Crystals of space group R3m that contain carbon and their lattice parameter a, Fermi velocity and density

We look at the lattice parameter a, Fermi velocity and density of 11 crystals of space group R3m that contain carbon. The numbers are calculated, not measured. The method is LDA, and the program is SIESTA 5.4.2. The mean atomic mass is not a calculated result. It follows directly from the formula.

```
crystal,a (Å),mean Fermi velocity (×10⁵ m/s),mean atomic mass (u),density (g/cm³)
ZrTiCN,3.13,6.715,41.3,6.357
Si3C,3.31,7.835,24.1,2.824
TaNbCN,3.11,7.908,75.0,11.625
NbVPC,3.14,3.526,46.7,6.393
TiMoCN,3.00,5.392,42.5,7.281
Hf2InC,3.25,6.272,121.0,11.992
ZrNbC,3.20,3.817,65.4,7.265
ZrVC,3.12,3.129,51.4,6.425
TiTaSiC,3.03,4.271,67.2,8.571
ZrNbCN,3.18,6.768,52.5,7.688
MoGeSnC,3.07,4.097,74.8,7.224
```

The range of the Fermi velocity runs from 3.129 ×10⁵ m/s for ZrVC to 7.908 ×10⁵ m/s for TaNbCN. For these crystals, the Fermi velocity and the density appear unrelated.